# Calculated ionisation energy and minimum direct gap of films with (100) faces that contain oxygen

The values in the table are not measured but calculated: ionisation energy and minimum direct gap for 10 films with (100) faces that contain oxygen, obtained with PBE0@PBE in GPAW 26.7.0. A relaxation with PBE preceded these calculations and provided the crystal structures.

| crystal | crystal structure | film | ionisation energy (eV) | minimum direct gap (eV) |
|---|---|---|---|---|
| SiO2(100) | P4_2/mnm | 8.5 Å | 10.4 | 7.3 |
| AlPO4(100) | I-4 | 5.1 Å | 10.2 | 8.3 |
| Ga2O3(100) | C2/m | 18.2 Å | 8.8 | 4.4 |
| SiGeN2O(100) | P2_1 | 4.8 Å | 8.2 | 4.9 |
| MgZnO2(100) | Pmn2_1 | 8.3 Å | 7.6 | 4.6 |
| ZrO2(100) | P4_2/nmc | 5.4 Å | 6.5 | 5.3 |
| HfO2(100) | P4_2/nmc | 5.4 Å | 6.4 | 5.0 |
| Na4ZrCO6(100) | C2 | 4.7 Å | 5.8 | 4.9 |
| Cs3Na6B3S2O7(100) | – | 9 Å, S at the surface | 4.8 | 3.9 |
| KLaPdO3(100) | C2/m | 13.0 Å | 4.6 | 3.1 |

On the whole, a larger minimum direct gap goes with a higher ionisation energy in this table. Not every pair follows this. Although HfO2(100) has a larger minimum direct gap than Ga2O3(100) (5.0 eV against 4.4 eV), its ionisation energy is lower (6.4 eV against 8.8 eV). The trend also fails for ZrO2(100) and SiGeN2O(100): ZrO2(100) has the larger minimum direct gap of the two (5.3 eV against 4.9 eV), but its ionisation energy is lower, 6.5 eV compared with 8.2 eV for SiGeN2O(100). The largest minimum direct gap in the table is that of AlPO4(100), at 8.3 eV. At the other end stands KLaPdO3(100), with 3.1 eV.